The table below lists volume per atom and density for 15 crystals that contain beryllium, calculated with SevenNet-0 in SevenNet 0.13.0.

| crystal | structure | volume per atom (Å³) | density (g/cm³) |
|---|---|---|---|
| BeF2 | P6_222 | 12.46 | 2.088 |
| BeS | P4_2/mnm | 14.80 | 2.303 |
| KBe2BO3F2 | R32 | 12.30 | 2.309 |
| Be8S7O | Imm2 | 13.74 | 2.361 |
| VBe12 | I4/mmm | 8.31 | 2.445 |
| Be4S3O | P-43m | 12.16 | 2.531 |
| CaBe3O4 | Amm2 | 9.82 | 2.772 |
| Li2Be2GeS | P4mm | 13.20 | 2.864 |
| BeSiN2 | I-42d | 8.46 | 3.196 |
| BeGa2P2S | P-6m2 | 19.56 | 3.431 |
| Zn3BeS4 | P3m1 | 18.86 | 3.669 |
| Zn3BeSe4 | P3m1 | 22.15 | 4.883 |
| Zn3BeTe4 | P3m1 | 27.84 | 5.336 |
| BeNi | CsCl type | 8.84 | 6.362 |
| VBeFe2 | Heusler | 10.40 | 6.850 |

- Of all entries, Zn3BeTe4 shows the largest volume per atom (27.84 Å³) and VBe12 the smallest (8.31 Å³).
- Density and volume per atom do not appear to be connected in any clear way here.
- The density follows from two numbers, the mean atomic mass and the volume per atom. Dividing the first, in u, by the second, in Å³, and multiplying by 1.6605 gives g/cm³.
- Down the group the volume per atom increases step by step: Zn3BeS4 18.86 Å³, Zn3BeSe4 22.15 Å³, Zn3BeTe4 27.84 Å³.